Here are calculated formation energy, mean nearest-neighbour distance and density for 12 crystals that contain bismuth. The calculations were done with PBE in VASP. I took the mean atomic mass straight from the formula, not from the calculations.

| crystal | structure | formation energy (eV/atom) | mean atomic mass (u) | mean nearest-neighbour distance (Å) | density (g/cm³) |
|---|---|---|---|---|---|
| LiZrTiBiO6 | Cm | -2.4941 | 45 | 1.95 | 5.0 |
| In6BiSb5 | P-4m2 | -0.0998 | 126 | 2.88 | 5.6 |
| Nb2BiPS4 | P-3m1 | -0.6500 | 69 | 2.51 | 5.6 |
| Ge2BiSbTeSe4 | Cm | -0.2065 | 102 | 2.66 | 5.7 |
| Sr2LaBiO6 | P4/mmm | -2.1295 | 62 | 2.37 | 5.8 |
| Sr2Bi2BrClO4 | Amm2 | -2.0058 | 77 | 2.51 | 5.9 |
| GeBi2Te2Se2 | Pmm2 | -0.1308 | 129 | 2.81 | 6.5 |
| ScGa2BiO6 | R3 | -2.0279 | 49 | 2.02 | 6.9 |
| HgGeBiSb | R3m | 0.2073 | 151 | 2.80 | 7.1 |
| V3Al3BiSb2 | C2 | 0.0225 | 76 | 2.76 | 7.2 |
| NiSnBi2O8 | C2/m | -0.9082 | 60 | 1.94 | 7.3 |
| InAg9Bi2 | P-6m2 | 0.1221 | 125 | 2.95 | 9.8 |

Sorting by mean nearest-neighbour distance puts the crystals roughly, but not exactly, in order of rising mean atomic mass. One exception is InAg9Bi2: its mean nearest-neighbour distance is larger than that of HgGeBiSb (2.95 Å against 2.80 Å), yet its mean atomic mass is lower (125 u against 151 u).